# Calculated energy above the bulk and minimum direct gap for sheets that contain selenium

For 7 sheets that contain selenium, the energy above the bulk and minimum direct gap given here come from PBE+D3(BJ) calculations run in GPAW 26.7.0.

| crystal | form | energy above the bulk (J/m²) | minimum direct gap (eV) |
|---|---|---|---|
| Hf2Se3S | 3 layers | 0.445 | 0.50 |
| Zr2Hf2Se3S5 | single layer | 0.408 | 0.70 |
| Pt4SeS7 | 3 layers | 0.636 | 0.79 |
| Sb4Te3Se2S | single layer | 0.437 | 0.92 |
| Ga6TeSe3S2 | 3 layers | 0.311 | 1.14 |
| In8Se5S3 | 2 layers | 0.308 | 1.25 |
| Ga4SeS3 | single layer | 0.288 | 2.38 |

The minimum direct gaps span 0.50 eV (Hf2Se3S) to 2.38 eV (Ga4SeS3). As a rule, though not strictly, the minimum direct gap falls as the energy above the bulk rises in this table. The tendency does not hold for Pt4SeS7 and Hf2Se3S. With a higher energy above the bulk (0.636 J/m² against 0.445 J/m²), Pt4SeS7 still has a larger minimum direct gap (0.79 eV against 0.50 eV).